### Comparison of sheets that contain tin by calculated energy above the bulk, mean nearest-neighbour distance and layer spacing

Listed below are the energy above the bulk, mean nearest-neighbour distance and layer spacing of 6 sheets that contain tin, as calculated with rVV10 in the unnamed plane-wave code.

\begin{tabular}{lrrrr}
\hline
crystal & form & energy above the bulk (J/m²) & mean nearest-neighbour distance (Å) & layer spacing (Å) \\
\hline
SnBiSbTe4 & 2 layers & 0.4 & 3.1368 & 14.111 \\
SnSb2Te2Se2 & 2 layers & 0.5 & 2.9793 & 13.935 \\
Sn2TeSeS2 & 2 layers & 0.4 & 2.7142 & 6.248 \\
TiSnSe4 & 4 layers & 0.4 & 2.6299 & 6.100 \\
GeSnS2 & 5 layers & 0.6 & 2.5399 & 5.557 \\
Sn2AsPCl2 & 3 layers & 0.5 & 2.4549 & 6.393 \\
\hline
\end{tabular}

Crystals with a larger mean nearest-neighbour distance tend to have a larger layer spacing as well. The tendency does not hold for TiSnSe4 and Sn2AsPCl2. With a mean nearest-neighbour distance of 2.6299 Å, TiSnSe4 exceeds Sn2AsPCl2 (2.4549 Å), but its layer spacing, 6.100 Å, is smaller than that of Sn2AsPCl2, 6.393 Å.